Results for crystals that contain selenium: minimum direct gaps

The table lists the minimum direct gaps of 9 crystals that contain selenium, which I calculated with revTPSS in VASP 6.6.1. All structures come from an earlier relaxation with rev-vdW-DF2. The mean atomic mass is not a calculated result but follows from the formula.

| crystal | structure | minimum direct gap (eV) | mean atomic mass (u) |
|---|---|---|---|
| WMoSe4 | P-6m2 | 1.3 | 99 |
| MoTeSe | P-3m1 | 1.2 | 101 |
| Pb2SeS | Amm2 | 1.0 | 131 |
| Sn8Te2Se3S3 | Pm | 0.5 | 96 |
| GeBi2Te2Se2 | R3m | 0.5 | 129 |
| Pb8Te2Se3S3 | Pm | 0.5 | 140 |
| Ge8Te2Se3S3 | Pm | 0.4 | 73 |
| Ge2TeSe | P2_1/m | 0.3 | 88 |
| Pb2SeS | P4/mmm | 0.3 | 131 |

Knowing the minimum direct gap of a crystal here says little about its mean atomic mass. Averaged over the 3 crystals that contain germanium, the minimum direct gap is 0.4 eV, against 0.8 eV for the rest.